### Calculated minimum direct gap and effective electron mass for crystals of space group R32

We calculated minimum direct gap and effective electron mass for 11 crystals of space group R32. The method was r2SCAN and the program was VASP. The results are collected in the table below.

| crystal | minimum direct gap (eV) | electron mass (mₑ) |
|---|---|---|
| CaAl2SnO6 | 1.7 | 0.3 |
| Sc5AlN6 | 2.1 | 0.5 |
| ScGaO3 | 4.6 | 0.5 |
| BaSc2B2O7 | 4.6 | 0.6 |
| SrHfAl2O6 | 4.3 | 0.7 |
| Ga7Te10 | 1.2 | 0.7 |
| HfAl2PbO6 | 3.6 | 0.9 |
| SrZrAl2O6 | 4.0 | 1.4 |
| SrTiAl2O6 | 2.2 | 1.5 |
| La2ZrPbO6 | 2.1 | 1.7 |
| Sc2PbB2Se7 | 2.2 | 2.3 |

Put the minimum direct gap column next to the effective electron mass column and no pattern appears. In this set there is no clear link between them. Of all the crystals here, Sc2PbB2Se7 has the largest effective electron mass, with 2.3 mₑ. The smallest effective electron mass is found for CaAl2SnO6, with 0.3 mₑ. For the effective electron mass, a mean of 1.6 mₑ holds for the 3 crystals that contain lead, and a mean of 0.8 mₑ for the others. The series SrTiAl2O6 1.5 mₑ, SrZrAl2O6 1.4 mₑ, SrHfAl2O6 0.7 mₑ follows one element down its group. Step by step, the effective electron mass falls.